Calculations with AM05 in Quantum ESPRESSO 7.5 gave the density of states near the Fermi level and Fermi velocity shown here. The set covers 10 crystals of the Cu3Au type.

```
crystal  DOS within 0.2 eV of the Fermi level (states/eV per atom)  mean Fermi velocity (×10⁵ m/s)
ZnGa3                                                          0.3                          15.516
ZnAg3                                                          0.3                          12.258
ZnPt3                                                          0.8                           4.518
Cu3Au                                                          0.3                           8.601
Ir3Si                                                          0.9                           3.000
FePd3                                                          0.9                           2.776
VPt3                                                           1.1                           2.692
Li3Si                                                          0.5                           6.518
InPt3                                                          0.7                           3.899
ZnAl3                                                          0.4                          14.501
```

Split the table by whether the crystals contain platinum. The 3 that do have a mean density of states near the Fermi level of 0.9 states/eV per atom. The others have 0.5 states/eV per atom. In most cases, where the density of states near the Fermi level is higher, the Fermi velocity is lower. Compare ZnAl3 and Cu3Au. ZnAl3 has the higher density of states near the Fermi level, 0.4 states/eV per atom against 0.3 states/eV per atom. Its Fermi velocity, 14.501 ×10⁵ m/s, is still higher than the 8.601 ×10⁵ m/s of Cu3Au.